Density of states near the Fermi level, Fermi velocity and volume per atom of crystals that contain silicon

For 11 crystals that contain silicon, the density of states near the Fermi level, Fermi velocity and volume per atom shown below come from calculations with PBE, run in the unnamed code.

| crystal | structure | DOS within 0.2 eV of the Fermi level (states/eV per atom) | mean Fermi velocity (×10⁵ m/s) | volume per atom (Å³) |
|---|---|---|---|---|
| ZrSi2 | fluorite | 0.934 | 4.61 | 20.825 |
| Fe2CoSi | P4/mmm | 0.829 | 1.98 | 11.159 |
| TaCoSi2 | Pmmm | 0.733 | 3.43 | 13.395 |
| Ni2Si | antifluorite | 0.709 | 4.29 | 12.539 |
| TiTaSiC | R3m | 0.614 | 4.08 | 13.614 |
| NiSi | rock salt | 0.590 | 7.93 | 13.322 |
| HfTiSi2 | Pmmm | 0.516 | 4.33 | 16.131 |
| TaWSi2 | P-6m2 | 0.504 | 4.62 | 15.590 |
| SiGe | I-4m2 | 0.374 | 12.99 | 17.258 |
| Si2GeC | P3m1 | 0.234 | 4.90 | 15.456 |
| Hf2SiC | P4/mmm | 0.162 | 4.68 | 15.899 |

- Looking at Fermi velocity alone, SiGe leads with 12.99 ×10⁵ m/s, and Fe2CoSi trails with 1.98 ×10⁵ m/s.
- By and large, the higher the Fermi velocity, the lower the density of states near the Fermi level.
- Not every pair fits. With a Fermi velocity of 4.61 ×10⁵ m/s, ZrSi2 is ahead of TiTaSiC at 4.08 ×10⁵ m/s, but its density of states near the Fermi level of 0.934 states/eV per atom is higher than the 0.614 states/eV per atom of TiTaSiC.
- Take TaWSi2 and Hf2SiC. Their Fermi velocities almost coincide at 4.62 ×10⁵ m/s and 4.68 ×10⁵ m/s, but their densities of states near the Fermi level, 0.504 states/eV per atom and 0.162 states/eV per atom, are clearly apart.